We have now calculated the gap between filled and empty levels and distance to the site's neighbours for 6 point defects in crystals that contain titanium, using r2SCAN in the unnamed code, and the results are collected in the table.

\begin{tabular}{lrrrr}
\hline
crystal & crystal structure & defect & gap between filled and empty levels (eV) & mean distance to neighbours (Å) \\
\hline
Zr2HfTiO8 & P2 & S-doped, cell of 48 atoms & 2.83 & 2.4350 \\
TiS2 & Fd-3m & 12.5\% Se & 0.11 & 2.5642 \\
Ti3SnS8 & – & Nb-doped, sheet, cell of 36 atoms & 0.00 & 2.4697 \\
Ti4Co4SbAs3 & P-43m & Sc-doped, cell of 24 atoms & 0.00 & 2.5439 \\
BaTiO3 & R3m & 11.1\% Si & 2.85 & 2.0291 \\
Ti2GaPt2Sb & I-42d & Sc-doped, cell of 24 atoms & 0.00 & 2.9188 \\
\hline
\end{tabular}

On the whole, the distance to the site's neighbours goes down as the gap between filled and empty levels goes up, although some crystals may not fit the trend. A case that breaks the pattern is TiS2 with 12.5% Se next to Nb-doped Ti3SnS8. Its gap between filled and empty levels is larger, 0.11 eV compared with 0.00 eV, and still its distance to the site's neighbours is larger, 2.5642 Å compared with 2.4697 Å.